# Calculated band gaps of crystals that contain tin

For 16 crystals that contain tin, the band gaps were calculated with LDA using ABINIT and are given below. The structures used had been relaxed beforehand with PBE+D3(BJ). The mean atomic mass listed in the table is obtained from the formula alone. The band gaps given by LDA tend to be smaller than measured ones.

\begin{tabular}{lrrr}
\hline
crystal & structure & band gap (eV) & mean atomic mass (u) \\
\hline
SnS2 & P6\_3/mmc & 0.00 & 60.94 \\
PtSnS4 & P2/m & 0.60 & 73.67 \\
Sn5SeS9 & P3m1 & 0.60 & 64.07 \\
MoSnTeO8 & P3m1 & 1.42 & 42.75 \\
MgSnO2 & P4mm & 1.45 & 43.75 \\
HfNbSnS6 & P3m1 & 0.00 & 64.72 \\
SnO & Pmn2\_1 & 1.24 & 67.35 \\
VSnS4 & P3m1 & 0.00 & 49.65 \\
TiSnS4 & P3m1 & 0.28 & 49.14 \\
TiSnS4 & P-3m1 & 0.15 & 49.14 \\
Sn4Se5S3 & P3m1 & 0.00 & 80.49 \\
Sn2I3Br & P3m1 & 1.58 & 116.34 \\
SnSe2 & CdI2 type & 0.17 & 92.22 \\
HfSnS4 & P2/m & 0.00 & 70.91 \\
Zr2Hf2SnS10 & P-3m1 & 0.63 & 65.25 \\
CuSnO2 & P4mm & 0.00 & 53.56 \\
\hline
\end{tabular}

In the present data, the mean atomic mass and the band gap are not related in any evident way. The 10 crystals that contain sulfur have a mean band gap of 0.23 eV, against 0.98 eV for the remaining ones.